### Crystals of four elements: minimum direct gaps

We report calculated minimum direct gaps for 11 crystals of four elements. Calculations used HSE06 in VASP 6.6.1. All structures had been relaxed with PBEsol prior to these calculations. Unlike the other columns, the mean atomic mass follows from the chemical formula rather than from calculation.

| crystal | structure | minimum direct gap (eV) | mean atomic mass (u) |
|---|---|---|---|
| ZrHfTi2S8 | P422 | 1.00 | 51.83 |
| Al6Sb3As2P | Cm | 1.18 | 59.00 |
| AlBAsN | P3m1 | 1.22 | 31.68 |
| Y6ScGaN8 | P2/m | 1.30 | 47.51 |
| Y2Sc2InN5 | I4mm | 1.32 | 45.26 |
| Zn2CdSe2S | P3m1 | 2.35 | 72.20 |
| Li2TiWO6 | P4/m | 3.25 | 34.16 |
| BaHfFe2O6 | R3 | 3.50 | 52.35 |
| MgTiBi2O6 | R-3 | 3.68 | 58.61 |
| NbIn2SbO8 | P2 | 4.26 | 47.69 |
| Al3GaB2N6 | P1 | 5.93 | 21.36 |

- Al3GaB2N6 has the largest minimum direct gap in the table (5.93 eV), and ZrHfTi2S8 has the smallest minimum direct gap (1.00 eV).
- The data give no consistent trend linking mean atomic mass to minimum direct gap.
- The minimum direct gap averages 3.67 eV over the 4 entries that contain oxygen and 2.04 eV over all other entries.

It is not established by these calculations that all listed crystals can be synthesised, and some of them exist only as models.